**The effective electron mass and effective hole mass of crystals of four elements**

Calculations with r2SCAN+rVV10 in VASP gave the effective electron mass and effective hole mass of 15 crystals of four elements. These values are collected in the table. The structures used here come from an earlier relaxation with PBE+D3(BJ). The column of mean atomic mass is not output of the calculations. It is taken from the formula.

| crystal | structure | mean atomic mass (u) | electron mass (mₑ) | hole mass (mₑ) |
|---|---|---|---|---|
| GaIn3Te2Se2 | P3m1 | 103 | 0.1 | 0.154 |
| In4TeSeS2 | P3m1 | 91 | 0.1 | 0.499 |
| Ga3InTe2Se2 | P3m1 | 92 | 0.1 | 0.181 |
| Ga6In2TeSe7 | P3m1 | 83 | 0.1 | 0.223 |
| GaIn3Se2S2 | P3m1 | 80 | 0.1 | 0.266 |
| GaInSeS | R3m | 74 | 0.2 | 0.304 |
| Ga4TeSeS2 | P3m1 | 69 | 0.2 | 0.274 |
| InSbTeSe2 | R3m | 104 | 0.2 | 0.471 |
| WMoTe2Se2 | P3m1 | 115 | 0.5 | 0.955 |
| W3MoSe6S2 | P3m1 | 99 | 0.5 | 0.936 |
| ZrHf2Se2S4 | P3m1 | 82 | 0.6 | 0.333 |
| NaNbSb2O6 | P4mm | 46 | 0.6 | 1.123 |
| Al4TeSeS2 | P3m1 | 47 | 0.8 | 0.307 |
| ZrHfI2N2 | R3m | 92 | 0.9 | 0.627 |
| TaNbV2Se10 | Cm | 83 | 1.6 | 1.385 |

In effective hole mass, TaNbV2Se10 leads the table with 1.385 mₑ. GaIn3Te2Se2 comes last with 0.154 mₑ. The effective hole mass tends to follow the effective electron mass. It is mostly larger where the effective electron mass is larger. Check GaInSeS and In4TeSeS2 for yourself. GaInSeS has the larger effective electron mass (0.2 mₑ, against 0.1 mₑ for In4TeSeS2), yet its effective hole mass (0.304 mₑ) is smaller than that of In4TeSeS2 (0.499 mₑ).

Not every crystal here is known to be makeable. Some exist only on paper. Calculations like these cannot settle that.